This table gives calculated elastic constant C44, transverse speed of sound, Drude plasma energy and longitudinal speed of sound for 9 crystals with the antifluorite structure. All values come from PBE calculations that we run in VASP.

```json
[
  {"crystal": "Al2Cu", "C44 (GPa)": 61.73, "transverse speed of sound (km/s)": 3.664, "Drude plasma energy (eV)": 7.99, "longitudinal speed of sound (km/s)": 6.5},
  {"crystal": "Ir2P", "C44 (GPa)": 46.70, "transverse speed of sound (km/s)": 2.447, "Drude plasma energy (eV)": 7.58, "longitudinal speed of sound (km/s)": 5.1},
  {"crystal": "Al2Au", "C44 (GPa)": 49.55, "transverse speed of sound (km/s)": 2.262, "Drude plasma energy (eV)": 7.56, "longitudinal speed of sound (km/s)": 4.6},
  {"crystal": "Al2Pt", "C44 (GPa)": 44.86, "transverse speed of sound (km/s)": 2.221, "Drude plasma energy (eV)": 7.87, "longitudinal speed of sound (km/s)": 4.8},
  {"crystal": "In2Pt", "C44 (GPa)": 28.83, "transverse speed of sound (km/s)": 1.630, "Drude plasma energy (eV)": 7.55, "longitudinal speed of sound (km/s)": 3.5},
  {"crystal": "Ga2Pt", "C44 (GPa)": 27.29, "transverse speed of sound (km/s)": 1.460, "Drude plasma energy (eV)": 7.94, "longitudinal speed of sound (km/s)": 3.7},
  {"crystal": "In2Au", "C44 (GPa)": 19.11, "transverse speed of sound (km/s)": 1.377, "Drude plasma energy (eV)": 7.10, "longitudinal speed of sound (km/s)": 2.8},
  {"crystal": "Ga2Au", "C44 (GPa)": 21.76, "transverse speed of sound (km/s)": 1.317, "Drude plasma energy (eV)": 7.50, "longitudinal speed of sound (km/s)": 3.1},
  {"crystal": "In2Cd", "C44 (GPa)": 5.22, "transverse speed of sound (km/s)": 0.856, "Drude plasma energy (eV)": 7.28, "longitudinal speed of sound (km/s)": 2.4}
]
```

As a rule, the table shows a higher Drude plasma energy for crystals whose longitudinal speed of sound is higher. Compared with Ga2Pt, Ir2P goes against the trend. It has a higher longitudinal speed of sound, 5.1 km/s instead of 3.7 km/s, and still its Drude plasma energy of 7.58 eV is lower than the 7.94 eV of Ga2Pt. Al2Cu has the highest Drude plasma energy in the table (7.99 eV), and In2Au has the lowest Drude plasma energy (7.10 eV).